### A table of computed mean nearest-neighbour distance, maximum zone-centre phonon frequency without LO shift, minimum optical phonon frequency and formation energy for crystals of space group P6_3/mmc

We report the mean nearest-neighbour distance, maximum zone-centre phonon frequency without LO shift, minimum optical phonon frequency and formation energy of 14 crystals of space group P6_3/mmc. All values were computed with PET-OMat-S in UPET 0.3.1.

```
crystal,mean nearest-neighbour distance (Å),"max. phonon at Γ, no LO shift (cm⁻¹)",min. optical phonon at Γ (cm⁻¹),formation energy (eV/atom)
Cr4AlN3,2.088,595,51.73,-0.412
CoCu3,2.530,264,109.54,0.176
Cu3Pt2,2.514,205,43.18,0.294
GdInPb,3.206,119,-33.36,-0.319
Sr3ReH7,2.043,1656,-143.79,-0.430
Nb2Al3Pt,2.633,516,78.91,-0.666
MnAl2Si,2.464,382,138.79,-0.280
YGaAu,2.800,191,-35.57,-0.810
La2Ir2I,2.985,207,19.01,-1.049
Li2AgP,2.513,454,45.21,-0.511
LiZrTa,2.752,423,83.98,0.305
SrLi4,3.052,370,51.68,-0.003
Ir5B4,2.152,550,51.72,-0.170
InNiAg,2.694,197,-60.38,0.141
```

The mean nearest-neighbour distance reaches its maximum of 3.206 Å for GdInPb. Its minimum, 2.043 Å, belongs to Sr3ReH7. A larger mean nearest-neighbour distance usually goes with a lower maximum zone-centre phonon frequency without LO shift in this set. Compare LiZrTa with Cu3Pt2. The mean nearest-neighbour distance is larger for LiZrTa (2.752 Å against 2.514 Å). The maximum zone-centre phonon frequency without LO shift is higher for LiZrTa (423 cm⁻¹ against 205 cm⁻¹). A negative phonon frequency in this table corresponds to an imaginary mode. This result implies that the crystal is not stable in the given structure.